### Computed lattice parameter c, Fermi velocity and formation energy for a set of crystals of the CdI2 type

The table contains 8 crystals of the CdI2 type. For each crystal it shows the lattice parameter c, Fermi velocity and formation energy, calculated with LDA in Quantum ESPRESSO 7.5.

```
crystal  c (Å)  mean Fermi velocity (×10⁵ m/s)  formation energy (eV/atom)
CaSi2     4.73                             6.4                       -0.44
BaSi2     5.16                             5.9                       -0.45
HfTe2     6.49                             5.5                       -0.83
IrS2      4.64                             4.9                       -0.49
Ta2C      4.89                             3.9                       -0.64
Ti2O      4.67                             3.5                       -2.12
Ti2S      5.01                             2.3                       -1.12
Ti2Se     5.47                             1.9                       -0.71
```

CaSi2 has the highest Fermi velocity, 6.4 ×10⁵ m/s. Ti2Se has the lowest, 1.9 ×10⁵ m/s. Crystals with a higher Fermi velocity mostly have a higher formation energy as well. This is a tendency, not a strict rule. HfTe2 and Ta2C do not follow this tendency. HfTe2 has the higher Fermi velocity (5.5 ×10⁵ m/s against 3.9 ×10⁵ m/s), but its formation energy is lower (-0.83 eV/atom against -0.64 eV/atom).